Calculated density, mean nearest-neighbour distance and formation energy of crystals that contain germanium

The density, mean nearest-neighbour distance and formation energy given here for 13 crystals that contain germanium come from MACE-MPA-0 calculations in MACE.

| crystal | density (g/cm³) | mean nearest-neighbour distance (Å) | formation energy (eV/atom) |
|---|---|---|---|
| Si7Ge2Sn7 (P3m1) | 4.519 | 2.546 | 0.138 |
| Hf2GeC (Imm2) | 12.188 | 2.324 | -0.175 |
| TiCoGe2 (P4/mmm) | 7.533 | 2.571 | -0.211 |
| Ti3Pt3Si2Ge (P-62m) | 10.293 | 2.514 | -0.892 |
| SiGe (Pmm2) | 3.852 | 2.394 | 0.017 |
| CaGe2 (CdI2 type) | 4.401 | 2.722 | -0.458 |
| ZrHfGe2O8 (I-4) | 7.012 | 1.856 | -2.731 |
| TiNiGe (P4/nmm) | 7.004 | 2.494 | -0.613 |
| YNi2Ge2 (I4/mmm) | 7.185 | 2.515 | -0.699 |
| HfSiGeSnO8 (P-1) | 6.832 | 1.875 | -2.422 |
| SiGe3 (P3m1) | 4.505 | 2.439 | 0.011 |
| TiVGe2 (P4/mmm) | 6.255 | 2.527 | -0.208 |
| YPd2Ge2 (I4/mmm) | 8.044 | 2.628 | -0.812 |

Knowing the mean nearest-neighbour distance says little here about the formation energy. The mean nearest-neighbour distance ranges from 1.856 Å for ZrHfGe2O8 to 2.722 Å for CaGe2.